Calculated defect formation energy and maximum shift of a host atom for point defects in crystals that contain boron

This table holds calculated defect formation energy and maximum shift of a host atom for 20 point defects in crystals that contain boron. The method was PET-OMAD-S, and the program was UPET.

```
crystal      crystal structure                                                                                      defect  defect formation energy (eV)  max. shift of a host atom (Å)
OsB2                      Pmmn                                                                Os vacancy, cell of 23 atoms                         2.398                           0.09
NiB                       Cmcm                                                            N interstitial, cell of 25 atoms                         3.783                           0.62
CaRh2B2                   Fddd                                                                Ca vacancy, cell of 29 atoms                         3.297                           0.08
Ti2TaNbB8                 Pmmm                                                            H interstitial, cell of 25 atoms                         1.375                           0.03
B4AsN3                    Pmm2                                                   N vacancy (site 1 of 2), cell of 31 atoms                         6.184                           0.39
WMoB                      P3m1                                                            B interstitial, cell of 28 atoms                        -0.279                           0.12
Ti4BS2N                  P-3m1                                                  Ti vacancy (6-fold site), cell of 31 atoms                         5.072                           0.07
Li4Pd3Pt3B2               P2_1                                                   B vacancy (site 1 of 2), cell of 23 atoms                         1.103                           0.27
Ga4B2SbP5                 P3m1                                             P-on-B antisite (site 2 of 2), cell of 36 atoms                         0.545                           0.29
HfTiB4                  P6/mmm                                                                 B vacancy, cell of 23 atoms                         2.933                           0.05
LaB6                     Pm-3m                                                            B interstitial, cell of 29 atoms                         3.227                           0.78
Ta3V3B4                   P2/m                                                   B vacancy (site 1 of 2), cell of 29 atoms                         2.693                           0.14
Al8BC5                    R-3m                                                   C vacancy (site 3 of 3), cell of 41 atoms                         1.385                           0.12
Nb4BP2C                  P-3m1                                                           C-on-P antisite, cell of 32 atoms                         2.433                           0.12
TiB2                    P6/mmm                                                                 B vacancy, cell of 23 atoms                         1.404                           0.03
Ti3NbB4                     Pm  Nb-on-Ti antisite (site 2 of 3), −2.4% biaxial strain in the (010) plane, cell of 32 atoms                        -0.027                           0.02
WMoB4                    P-3m1                                                   B vacancy (site 3 of 4), cell of 47 atoms                         2.594                           0.04
AlBSb2                     R3m                                                          Al-on-B antisite, cell of 28 atoms                        -1.473                           0.30
TiW2B6                    R-3m                                                                 W vacancy, cell of 35 atoms                        -0.264                           0.09
AlMoB                     Cmcm                                                          Al-on-B antisite, cell of 30 atoms                         2.741                           0.18
```

The largest maximum shift of a host atom is that of the B interstitial in LaB6, at 0.78 Å, and the smallest is that of the Nb-on-Ti antisite in Ti3NbB4, at 0.02 Å. No clear link between maximum shift of a host atom and defect formation energy appears here. For the 6 crystals that contain titanium, the maximum shift of a host atom averages 0.05 Å. The remaining crystals average 0.25 Å. Defect energies are for neutral defects, with atoms exchanged with the pure elements.